# Calculated electron affinity and surface energy for films that contain oxygen

Below are electron affinity and surface energy for 8 films that contain oxygen. They come from calculations with PBEsol, carried out in Quantum ESPRESSO.

```
crystal         crystal structure    film  electron affinity (eV)  surface energy (J/m²)
TaNO(100)                    C2/m  18.6 Å                    4.69                   1.07
Ga2O3(0001)                  R-3c  13.4 Å                    4.12                   1.10
NbVO5(010)                     Cm   7.4 Å                    5.04                   0.47
NbInO4(001)                  P2/c   5.1 Å                    4.28                   1.16
NbAlO4(010)              P2_12_12   7.4 Å                    4.12                   1.34
LiCuO2(100)                  C2/m   5.0 Å                    5.54                   0.24
LiSiNO(100)                Pca2_1   5.2 Å                    2.41                   1.47
SrCa3O4(11-20)               R-3m   6.9 Å                    1.36                   1.37
```

On the whole, the electron affinity falls as the surface energy rises: where the surface energy is higher, the electron affinity is mostly smaller. The tendency does not hold for NbInO4(001) and Ga2O3(0001). Although NbInO4(001) has the higher surface energy, 1.16 J/m² compared with 1.10 J/m², its electron affinity of 4.28 eV is larger than the 4.12 eV of Ga2O3(0001).